# Calculated maximum atomic spin moment and maximum gap near the Fermi level of point defects in crystals that contain oxygen

The table below lists maximum atomic spin moment and maximum gap near the Fermi level for 9 point defects in crystals that contain oxygen, all calculated with HSE06 in VASP. Relaxed structures served as input, obtained beforehand with r2SCAN.

| crystal | crystal structure | defect | max. spin moment of an atom (μB) | max. gap near the Fermi level (eV) |
|---|---|---|---|---|
| CO2 | P4_12_12 | Li interstitial, cell of 25 atoms | 0.27 | 3.7 |
| LiNbO3 | R3c | Si-doped, cell of 40 atoms | 0.42 | 3.7 |
| Mg2Sn3O8 | P6_3mc | Au-doped, cell of 26 atoms | 0.55 | 0.9 |
| NiO | rock salt | 6.25% Au | 1.75 | 1.1 |
| Mn2O3 | Ia-3 | Mn vacancy (site 1 of 2), cell of 39 atoms | 3.84 | 1.7 |
| TaVO5 | P2_1/m | 5% N | 0.54 | 1.4 |
| ScVO4 | I4_1/a | Pb-doped, cell of 24 atoms | 0.26 | 3.0 |
| TiO2 | I4_1/amd | La-doped, cell of 30 atoms | 0.24 | 2.5 |
| Sr3AlO4F | I4/mcm | Cd-doped, cell of 36 atoms | 0.24 | 4.0 |

In most cases, a crystal whose maximum gap near the Fermi level is larger has a smaller maximum atomic spin moment. The Li interstitial in CO2 runs against this tendency: its maximum gap near the Fermi level of 3.7 eV is larger than that of La-doped TiO2 (2.5 eV), yet its maximum atomic spin moment, 0.27 μB, is larger than the 0.24 μB of La-doped TiO2.